## Table: maximum shift of a host atom and defect formation energy of point defects in crystals that contain arsenic

The following table covers 17 point defects in crystals that contain arsenic. It shows their calculated maximum shift of a host atom and defect formation energy, obtained with PET-OMat-S+D3(BJ) in UPET 0.3.1.

| crystal | crystal structure | defect | max. shift of a host atom (Å) | defect formation energy (eV) |
|---|---|---|---|---|
| Al2AsP | R3m | Li interstitial, cell of 29 atoms | 0.056 | -0.45 |
| CdGeAs2 | I-42d | As-on-Ge antisite, cell of 32 atoms | 0.058 | 0.94 |
| Ga3In3As5P | P3m1 | Ga-on-In antisite (site 1 of 3), cell of 36 atoms | 0.139 | -0.37 |
| Sr3AsBr3 | Pm-3m | Br-on-As antisite, cell of 28 atoms | 0.144 | 0.40 |
| Ga5SbAs4 | Cm | Sb-on-As antisite (site 2 of 4), cell of 30 atoms | 0.145 | 0.50 |
| Al3InAs4 | R3m | In-on-Al antisite (site 3 of 3), cell of 32 atoms | 0.154 | 0.54 |
| Al3In3Sb4As2 | P3m1 | Al-on-In antisite (site 1 of 3), cell of 48 atoms | 0.179 | -0.14 |
| In5SbAsP3 | R3m | In interstitial, cell of 31 atoms | 0.242 | 1.93 |
| Ga5BAs6 | Pmm2 | Ga vacancy (site 2 of 3), cell of 23 atoms | 0.327 | 2.77 |
| GaAs | wurtzite | As vacancy, cell of 35 atoms | 0.387 | 3.03 |
| Mg2ZnAsP | P3m1 | Zn-on-P antisite, cell of 30 atoms | 0.391 | 2.86 |
| AlGa4As5 | R3m | Ga vacancy (site 1 of 4), cell of 39 atoms | 0.397 | 3.02 |
| Al4In3As7 | R3m | As vacancy (site 5 of 7), cell of 41 atoms | 0.429 | 1.94 |
| Ga4SbAs3 | Amm2 | H interstitial, cell of 33 atoms | 0.466 | 1.10 |
| GaIn4As3P2 | R3m | H interstitial, cell of 31 atoms | 0.482 | 0.94 |
| Sb4AsTe4Br | – | Te vacancy (site 1 of 4), sheet, cell of 19 atoms | 0.695 | 1.16 |
| Al3In2SbAs4 | R3m | Sb interstitial, cell of 31 atoms | 1.635 | 3.13 |

Most crystals with a higher defect formation energy also have a larger maximum shift of a host atom. This is a tendency, not a strict rule. Not every pair fits. Compare the As vacancy in GaAs (defect formation energy 3.03 eV, maximum shift of a host atom 0.387 Å) with the Te vacancy in Sb4AsTe4Br (defect formation energy 1.16 eV, maximum shift of a host atom 0.695 Å). The defect formation energy is higher for the As vacancy in GaAs, and yet the maximum shift of a host atom is smaller.